We calculated the maximum shift of a host atom and outward shift of the neighbours of 7 point defects in crystals that contain silicon with PBEsol in Quantum ESPRESSO 7.5, and the results are listed below.

| crystal | crystal structure | defect | max. shift of a host atom (Å) | mean outward shift of neighbours (Å) |
|---|---|---|---|---|
| VSiC2 | P3m1 | Si vacancy (site 2 of 2), cell of 31 atoms | 0.470 | 0.3 |
| SiGeO4 | P-42_1m | Si-on-Ge antisite, cell of 24 atoms | 0.084 | -0.1 |
| HfSi2 | Cmcm | Si vacancy (next to 6 Hf and 2 Si), cell of 29 atoms | 0.281 | -0.1 |
| HgRu2Si | P4/mmm | Ru vacancy, cell of 31 atoms | 0.116 | 0.0 |
| Si4GeC3 | Pmm2 | Ge-on-Si antisite (next to 2 C), cell of 32 atoms | 0.307 | 0.1 |
| CaTiSiO5 | C2/c | Ca vacancy, cell of 31 atoms | 0.290 | 0.1 |
| LaRu2Si2 | I4/mmm | Ru vacancy, cell of 24 atoms | 0.131 | -0.1 |

As a rule of thumb, the maximum shift of a host atom tends to be larger where the outward shift of the neighbours is larger. There are exceptions. Not all crystals follow this pattern. The outward shift of the neighbours is larger for the Ru vacancy in HgRu2Si (0.0 Å) than for the Si vacancy in HfSi2 (-0.1 Å), whereas the maximum shift of a host atom of the Ru vacancy in HgRu2Si (0.116 Å) is smaller than that of the Si vacancy in HfSi2 (0.281 Å). No crystal here goes above the maximum shift of a host atom of the Si vacancy in VSiC2, which is 0.470 Å, or below that of the Si-on-Ge antisite in SiGeO4, which is 0.084 Å.